# Calculated band gap and volume per atom of crystals of space group R3m that contain tellurium

Below are 10 crystals of space group R3m that contain tellurium. Their band gap and volume per atom come from r2SCAN calculations run in the unnamed plane-wave code. Mean atomic masses are given for comparison. They follow from the formula and are not an output of the calculations.

| crystal | mean atomic mass (u) | band gap (eV) | volume per atom (Å³) |
|---|---|---|---|
| Zn5Te4Se | 92 | 1.2 | 27.383 |
| Cd5Te4Se | 115 | 0.8 | 33.928 |
| MnCd4Te4Se | 109 | 0.5 | 33.272 |
| SnTe | 123 | 0.4 | 32.851 |
| HgCdTe2 | 142 | 0.2 | 35.379 |
| Hg5Te3Se2 | 154 | 0.0 | 33.102 |
| InCuTe2 | 108 | 0.0 | 30.284 |
| Zn4HgTe2Se3 | 95 | 0.0 | 26.208 |
| GaCuTe2 | 97 | 0.0 | 27.515 |
| Hg5Te4Se | 159 | 0.0 | 34.297 |

The mean atomic masses do not follow the band gaps in any clear way in these data.